**Summary of distance to the site's neighbours, change in volume per atom and maximum gap near the Fermi level for germanium-doped crystals**

Calculations with PBE in VASP gave the distance to the site's neighbours, change in volume per atom and maximum gap near the Fermi level listed here for 12 germanium-doped crystals.

```
crystal    crystal structure                      defect  mean distance to neighbours (Å)  change in volume (%)  max. gap near the Fermi level (eV)
Sc4InN5               I4/mmm  Ge-doped, cell of 50 atoms                           2.1421                −1.322                                 0.3
B3PN2                     Cm  Ge-doped, cell of 36 atoms                           1.8392                 4.298                                 0.5
Ga7As2P5                 R3m  Ge-doped, cell of 42 atoms                           2.4404                 0.655                                 0.7
AlP                 wurtzite  Ge-doped, cell of 36 atoms                           2.4622                 0.918                                 1.6
ScAl2BiO6                 R3  Ge-doped, cell of 40 atoms                           2.1788                −1.176                                 1.8
HfSiSn2O8               C2/m  Ge-doped, cell of 36 atoms                           1.9541                −2.074                                 2.1
GaAlN2                    Cm  Ge-doped, cell of 36 atoms                           1.9504                 1.127                                 2.6
Si3SnO8                 C2/m  Ge-doped, cell of 36 atoms                           1.9039                 1.675                                 2.7
LaTaSi2O8              I-4m2  Ge-doped, cell of 36 atoms                           1.7805                 1.165                                 2.9
SnF2                P4_12_12  Ge-doped, cell of 24 atoms                           2.0838                −0.896                                 3.3
SiO2                  P3_221  Ge-doped, cell of 27 atoms                           1.7471                 0.498                                 5.1
BPO4                     I-4  Ge-doped, cell of 30 atoms                           1.7599                 3.393                                 5.9
```

Where the maximum gap near the Fermi level was larger, the distance to the site's neighbours was usually smaller. This did not hold for Ge-doped SnF2 and Ge-doped B3PN2. Ge-doped SnF2 had a larger maximum gap near the Fermi level (3.3 eV, against 0.5 eV for Ge-doped B3PN2), and yet its distance to the site's neighbours was larger: 2.0838 Å against 1.8392 Å.